The density and volume per atom in this table rest on calculations with SevenNet-0+D3(BJ) in SevenNet and cover 12 crystals of space group P-4m2. The mean atomic mass does not come from the calculations. It follows from the formula.

```
crystal	density (g/cm³)	volume per atom (Å³)	mean atomic mass (u)
AlInBi2	6.543	35.52	139.94
CsKMgSe2	3.398	34.62	70.85
CuAgI2	5.887	29.99	106.30
Ga4BiSb3	5.995	29.54	106.64
Al2BiAs	5.245	26.74	84.47
AlInAs2	4.750	25.49	72.91
ZnBeTe2	5.528	24.75	82.40
Zn2SeS	4.767	21.06	60.45
GaCuS2	4.470	18.33	49.35
Nb2Co2SnPb	9.937	17.53	104.93
ZrHfO4	8.223	11.23	55.62
Zr3TiO8	5.643	11.02	37.46
```

- As a rule, the volume per atom is larger where the mean atomic mass is higher, with some exceptions.
- Compared with CsKMgSe2, Nb2Co2SnPb has a higher mean atomic mass (104.93 u against 70.85 u) and still a volume per atom that is smaller (17.53 Å³ against 34.62 Å³).
- At 35.52 Å³, the volume per atom of AlInBi2 is the largest in the table. The smallest volume per atom belongs to Zr3TiO8, with 11.02 Å³.
- Averaged over the 3 crystals that contain bismuth, the volume per atom is 30.60 Å³. The remaining crystals average 21.56 Å³.
- Compare Ga4BiSb3 and Nb2Co2SnPb. Their mean atomic masses almost agree, 106.64 u against 104.93 u, but their volumes per atom differ clearly, 29.54 Å³ against 17.53 Å³.